We calculate the transverse speed of sound, elastic constant C11 and lattice parameter a of 8 crystals with the spinel structure. We use PBE and run the calculations in the unnamed plane-wave code. The table below shows the results.

```json
[
  {"crystal": "AlCo2O4", "transverse speed of sound (km/s)": 3.897, "C11 (GPa)": 278.1, "a (Å)": 8.25},
  {"crystal": "Sc2ZnO4", "transverse speed of sound (km/s)": 4.180, "C11 (GPa)": 225.4, "a (Å)": 8.80},
  {"crystal": "AlNi2O4", "transverse speed of sound (km/s)": 3.002, "C11 (GPa)": 222.7, "a (Å)": 8.17},
  {"crystal": "Mg2SnO4", "transverse speed of sound (km/s)": 3.769, "C11 (GPa)": 192.6, "a (Å)": 8.67},
  {"crystal": "Zn2SnO4", "transverse speed of sound (km/s)": 2.754, "C11 (GPa)": 182.1, "a (Å)": 8.76},
  {"crystal": "Cd2SnO4", "transverse speed of sound (km/s)": 2.303, "C11 (GPa)": 160.6, "a (Å)": 9.31},
  {"crystal": "Cr2CdS4", "transverse speed of sound (km/s)": 2.767, "C11 (GPa)": 111.3, "a (Å)": 10.31},
  {"crystal": "Al2CdS4", "transverse speed of sound (km/s)": 3.103, "C11 (GPa)": 102.7, "a (Å)": 10.37}
]
```

The lattice parameter a of Al2CdS4 is 10.37 Å. This is the largest value here. The smallest value belongs to AlNi2O4, at 8.17 Å. Crystals with a higher elastic constant C11 mostly have a smaller lattice parameter a. An exception is Sc2ZnO4 against Mg2SnO4. Its elastic constant C11 is higher (225.4 GPa against 192.6 GPa), yet its lattice parameter a is larger (8.80 Å against 8.67 Å). The mean lattice parameter a is 10.00 Å for the 3 crystals that contain cadmium and 8.53 Å for all others.